The following table reports calculated density and mean nearest-neighbour distance for 17 crystals that contain carbon. The calculations were made with PET-OMat-S, and UPET 0.3.1 was used throughout. It should be understood that the mean atomic mass follows from the formula and is not a calculated result.

```
crystal,mean atomic mass (u),density (g/cm³),mean nearest-neighbour distance (Å)
VSnPbC (P3m1),97.2,7.556,2.254
Ti3Ta5C4 (P3m1),91.4,11.230,2.294
TiTa3Nb2C3 (Cm),90.3,10.764,2.177
ZrTa5C6 (P-3m1),89.0,12.867,2.244
Hf3SnC4 (P-43m),87.8,8.983,2.186
TiTaWC3 (C2/c),74.8,11.681,2.180
Hf2Nb4B2C3 (C2),71.5,8.993,2.213
WSiC2 (P3m1),59.0,8.340,1.940
Zr2NbCN2 (Immm),52.6,7.279,2.262
Cr3Fe3Ni2C2 (P-4m2),46.5,7.280,2.025
Ti4AlSnC2 (P-6m2),45.1,5.157,2.327
Fe3GeC2 (P6_3/mmc),44.0,7.443,2.026
K2Zn2CO (P-6m2),39.5,3.362,2.429
Mg2Sc2GaInC4 (I-42m),37.1,3.945,2.242
TaSi6C7 (R3m),31.0,4.666,1.914
Si3C2 (C2/m),21.7,2.924,1.804
SiC (C2),20.0,3.067,1.797
```

The highest density in the table belongs to ZrTa5C6 (12.867 g/cm³). The lowest is that of Si3C2 (2.924 g/cm³). Taken as a whole, the table shows a higher mean atomic mass for crystals whose density is higher. An exception is found in TiTaWC3 and VSnPbC. The density of TiTaWC3 is higher (11.681 g/cm³ against 7.556 g/cm³), but its mean atomic mass, at 74.8 u, is lower than that of VSnPbC, at 97.2 u. The lower density of VSnPbC compared with TiTaWC3 follows from its volume per atom. At 21.4 Å³ against 10.6 Å³, this outweighs the heavier atoms of VSnPbC.